We calculated Debye temperature, minimum optical phonon frequency, elastic constant C12 and Young's modulus for 11 crystals of space group R3m with MACE-MPA-0, using MACE, and put the results in the table below.

| crystal | elastic Debye temperature (K) | min. optical phonon at Γ (cm⁻¹) | C12 (GPa) | Young's modulus (GPa) |
|---|---|---|---|---|
| ZrNbSiN | 367 | 104.13 | 110.17 | 123.21 |
| Zr2Ti2MoC5 | 748 | 65.04 | 138.56 | 406.19 |
| Li4ZnGaAg2 | 270 | 62.52 | 27.93 | 53.57 |
| Si7Ge3 | 454 | 59.63 | 51.84 | 118.22 |
| Ga5As2P2N | 307 | 45.35 | 64.76 | 78.63 |
| Ga5As4P | 318 | 44.68 | 44.95 | 92.95 |
| YSc2Al2Sb5 | 258 | 42.18 | 30.38 | 73.19 |
| ScTlTeSe | 190 | 40.13 | 15.16 | 50.67 |
| Al4GaSb5 | 258 | 35.53 | 36.22 | 65.46 |
| Al2Ga3Sb3As2 | 260 | 33.90 | 35.34 | 67.93 |
| Mg3Cd4O7 | 300 | 25.01 | 61.92 | 67.31 |

ZrNbSiN has the highest minimum optical phonon frequency here, 104.13 cm⁻¹. At the other end is Mg3Cd4O7, with 25.01 cm⁻¹. There's a general trend here: the higher the Debye temperature, the higher the minimum optical phonon frequency, more or less. One exception is Mg3Cd4O7 against YSc2Al2Sb5: Mg3Cd4O7 has the higher Debye temperature (300 K versus 258 K), but its minimum optical phonon frequency is lower, 25.01 cm⁻¹ versus 42.18 cm⁻¹. If you split off the 3 crystals that contain antimony, their average minimum optical phonon frequency is 37.20 cm⁻¹, compared with 55.81 cm⁻¹ for the others.